Results for crystals of space group C2/m: volume per atom and density

The table lists the volume per atom and density of 14 crystals of space group C2/m, which we calculate with PBE in SIESTA.

| crystal | volume per atom (Å³) | density (g/cm³) |
|---|---|---|
| Al4Ni | 14.65 | 3.778 |
| Li2AlGaO4 | 8.87 | 4.085 |
| LiInO | 17.29 | 4.410 |
| NaLiNi2O4 | 9.53 | 4.601 |
| LiAg3Cl4 | 21.10 | 4.646 |
| Sr2LaTaAs4 | 26.83 | 6.149 |
| PtMoPb2H12 | 12.08 | 6.166 |
| Hf4ZnAl6Ag | 17.42 | 8.333 |
| In3Pb2 | 30.08 | 8.377 |
| Zr2V2ReW | 17.41 | 10.402 |
| Ta3Nb4N7 | 10.92 | 10.998 |
| TiW5N6 | 10.79 | 13.483 |
| ZrW5N6 | 11.19 | 13.530 |
| HfW5N6 | 11.14 | 14.678 |

The density spans from 3.778 g/cm³ for Al4Ni to 14.678 g/cm³ for HfW5N6. Comparing the density with the volume per atom, we see no consistent pattern. We compute the density as mean atomic mass over volume per atom. Taking the mass in u and the volume in Å³, a factor of 1.6605 converts the result to g/cm³. Going down the group in the series TiW5N6 13.483 g/cm³, ZrW5N6 13.530 g/cm³, HfW5N6 14.678 g/cm³, we see the density increase step by step. Averaging over the 4 crystals that contain nitrogen, we obtain a density of 13.172 g/cm³. The remaining crystals average 6.095 g/cm³. Close values of the density (8.333 g/cm³ for Hf4ZnAl6Ag, 8.377 g/cm³ for In3Pb2) do not bring close values of the volume per atom, which are 17.42 Å³ and 30.08 Å³. Calculations with PBE usually give slightly larger volumes than measurements, and hence slightly lower densities. Calculations of this kind leave open whether each crystal can actually be made, and some of the crystals exist only on paper.